Data for crystals of space group Imm2: band gaps

This table contains calculated band gaps for 13 crystals of space group Imm2. Method: r2SCAN. Code: VASP 6.6.1. The geometries were taken from a prior relaxation with PBE+D3(BJ). Unlike the other columns, the mean atomic mass requires no calculation beyond the formula.

```
crystal     mean atomic mass (u)  band gap (eV)
NbWMo2Se8                     92           0.00
ReSeS                         99           0.00
NbW2MoSe8                     99           0.00
ReW2MoS8                      76           0.00
ReMo3S8                       61           0.00
Cd3Sn5O8                      66           0.33
NbReMo2Se8                    92           0.74
W3MoSe8                      107           0.94
As2CO5                        30           1.03
Sb2CO5                        42           1.28
Al3B5N8                       15           2.05
Sc2CO5                        23           2.68
ScAlB10N12                    15           3.39
```

A larger band gap mostly goes with a lower mean atomic mass in these crystals. A deviation: W3MoSe8 has band gap 0.94 eV and mean atomic mass 107 u, while ReW2MoS8 has band gap 0.00 eV and mean atomic mass 76 u. Although the band gap of W3MoSe8 is larger, its mean atomic mass is higher. Another exception concerns NbReMo2Se8 and ReMo3S8. Although NbReMo2Se8 has a larger band gap than ReMo3S8 (0.74 eV against 0.00 eV), its mean atomic mass is higher: 92 u against 61 u.